Computed distance to the site's neighbours and change in volume per atom across point defects in crystals that contain oxygen

For 11 point defects in crystals that contain oxygen, the distance to the site's neighbours and change in volume per atom were calculated with PBE using the unnamed code, and the results are given below.

| crystal | crystal structure | defect | mean distance to neighbours (Å) | change in volume (%) |
|---|---|---|---|---|
| TiSn3O8 | Immm | 16.7% Al | 1.9756 | -2.892 |
| LiSiNO | Pca2_1 | Cd-doped, cell of 32 atoms | 2.3215 | 5.088 |
| SnSiO4 | C222_1 | N-doped, cell of 24 atoms | 1.7499 | 0.851 |
| MgZnW2O8 | P2 | V-doped, cell of 48 atoms | 1.9434 | -0.641 |
| MgZn5O6 | Cm | 6.67% Fe | 1.9682 | 0.398 |
| NbBiO4 | Pnna | N-doped, cell of 48 atoms | 2.0523 | 0.738 |
| La6In2CO | P4/mmm | 3.33% Ba | 2.8264 | 0.735 |
| LaCuO2 | R-3m | 12.5% Zn | 1.8736 | 0.595 |
| Zn6CdO7 | C2/m | 14.3% N | 2.2216 | 0.145 |
| BiFeO3 | R3c | Ge-doped, cell of 30 atoms | 1.9649 | 5.512 |
| TiIr2RuO8 | Pmmm | F-doped, cell of 24 atoms | 2.1117 | 1.704 |

Of all entries, Ge-doped BiFeO3 has the largest change in volume per atom, 5.512 %, and TiSn3O8 with 16.7% Al the smallest, -2.892 %. The data give no sign of a clear connection between change in volume per atom and distance to the site's neighbours. With 0.738 % and 0.735 %, the change in volume per atom of N-doped NbBiO4 and La6In2CO with 3.33% Ba is almost equal. Their distance to the site's neighbours differs clearly, 2.0523 Å for N-doped NbBiO4 and 2.8264 Å for La6In2CO with 3.33% Ba.